Computed mean nearest-neighbour distance, density and band gap of crystals with the spinel structure

The values of mean nearest-neighbour distance, density and band gap below were calculated, not measured. They cover 6 crystals with the spinel structure and were obtained with r2SCAN+D3(BJ)-ATM in the unnamed code. The mean atomic mass is not a result of the calculations. It follows from the formula.

| crystal | mean nearest-neighbour distance (Å) | mean atomic mass (u) | density (g/cm³) | band gap (eV) |
|---|---|---|---|---|
| Y2CdS4 | 2.61 | 59.8 | 3.95 | 1.57 |
| Zn2SnO4 | 2.01 | 44.8 | 6.50 | 1.13 |
| ZnGa2O4 | 1.97 | 38.4 | 6.22 | 3.27 |
| Mg2SnO4 | 2.00 | 33.0 | 4.91 | 2.76 |
| ZnAl2O4 | 1.91 | 26.2 | 4.65 | 4.82 |
| MgAl2O4 | 1.92 | 20.3 | 3.60 | 6.26 |

Where the band gap is larger, the mean nearest-neighbour distance is usually smaller. One exception involves Y2CdS4 and Zn2SnO4. Of the two, Y2CdS4 has the larger band gap, 1.57 eV to 1.13 eV. Its mean nearest-neighbour distance, at 2.61 Å, is larger than the 2.01 Å of Zn2SnO4. The largest mean nearest-neighbour distance belongs to Y2CdS4. The smallest belongs to ZnAl2O4.